### Computed volume per atom and elastic constant C11 of selected crystals of three elements

The following 8 crystals of three elements were calculated with PET-OMat-S, using UPET 0.3.1. For each crystal the table shows the volume per atom and elastic constant C11.

| crystal | structure | volume per atom (Å³) | C11 (GPa) |
|---|---|---|---|
| CdCo4O5 | I-4m2 | 13.09 | 177 |
| NbCo4W | F-43m | 12.33 | 362 |
| TaVC2 | R3m | 12.85 | 280 |
| Ti3TaCu2 | P4/mmm | 15.65 | 187 |
| V2SeS | P-6m2 | 14.50 | 162 |
| BaZrS3 | P6_3/mmc | 25.99 | 74 |
| Ti3CN | R-3 | 11.65 | 334 |
| Si3PbC4 | P3m1 | 12.33 | 338 |

Looking at the elastic constant C11 column, the largest value is 362 GPa for NbCo4W and the smallest is 74 GPa for BaZrS3. Crystals with a higher elastic constant C11 mostly have a smaller volume per atom, though this is a tendency and not a strict rule. Compare NbCo4W with Ti3CN. Although NbCo4W has the higher elastic constant C11 (362 GPa versus 334 GPa), its volume per atom of 12.33 Å³ is larger than the 11.65 Å³ of Ti3CN. If we separate out the 3 crystals that contain carbon, their mean elastic constant C11 comes to 317 GPa, against 192 GPa for the rest.